Table of Poisson's ratio, lattice parameter a and density: crystals with the Heusler structure

For 8 crystals with the Heusler structure we have calculated the Poisson's ratio, lattice parameter a and density with MACE-MPA-0, and the runs were done in MACE 0.3.16. The results are tabulated below.

| crystal | Poisson's ratio | a (Å) | density (g/cm³) |
|---|---|---|---|
| Ca2LiGa | 0.1869 | 7.48 | 2.49 |
| Ca2LiTl | 0.1986 | 7.73 | 4.19 |
| Ca2LiIn | 0.2113 | 7.76 | 2.87 |
| TiRu2Sn | 0.2837 | 6.25 | 10.03 |
| VMn2Si | 0.3034 | 5.68 | 6.83 |
| TmInAu2 | 0.3558 | 6.95 | 13.40 |
| Al2CuRh | 0.3719 | 5.97 | 6.88 |
| NbAlMo2 | 0.4468 | 6.38 | 7.96 |

Of the crystals listed, NbAlMo2 has the highest Poisson's ratio, at 0.4468, whilst Ca2LiGa has the lowest, at 0.1869. There is a general tendency in the table for a higher density to go with a higher Poisson's ratio, although it does not hold for every pair. TiRu2Sn goes against this: its density is higher than that of Al2CuRh (10.03 g/cm³ against 6.88 g/cm³), yet its Poisson's ratio is lower (0.2837 against 0.3719). TmInAu2 and NbAlMo2 are a further exception: TmInAu2 has the higher density (13.40 g/cm³ against 7.96 g/cm³), yet its Poisson's ratio is lower, at 0.3558 against 0.4468. Replacing one element by its heavier neighbour in the same group does not shift the Poisson's ratio consistently one way, as Ca2LiGa 0.1869, Ca2LiIn 0.2113, Ca2LiTl 0.1986 shows.